The minimum direct gaps listed here for 9 crystals that contain tin are calculated values (PBEsol, VASP). The mean atomic mass is taken from the formula, not computed.

| crystal | structure | mean atomic mass (u) | minimum direct gap (eV) |
|---|---|---|---|
| ZrSnO4 | Pc | 46 | 3.1 |
| SnSiO4 | Ima2 | 35 | 2.5 |
| SnPbO3 | Pca2_1 | 75 | 2.1 |
| SnPbO3 | I4/m | 75 | 1.7 |
| SnCO4 | R-3m | 32 | 1.7 |
| Si3Sn3N8 | R3 | 39 | 1.5 |
| Zn2SnS3 | P3m1 | 58 | 0.9 |
| Tl2SnBr6 | Fm-3m | 112 | 0.9 |
| Sn3CO8 | R3m | 41 | 0.4 |

No consistent trend links minimum direct gap and mean atomic mass in these data. Crystals that contain oxygen (6 in the table) average 1.9 eV in minimum direct gap, while the others average 1.1 eV.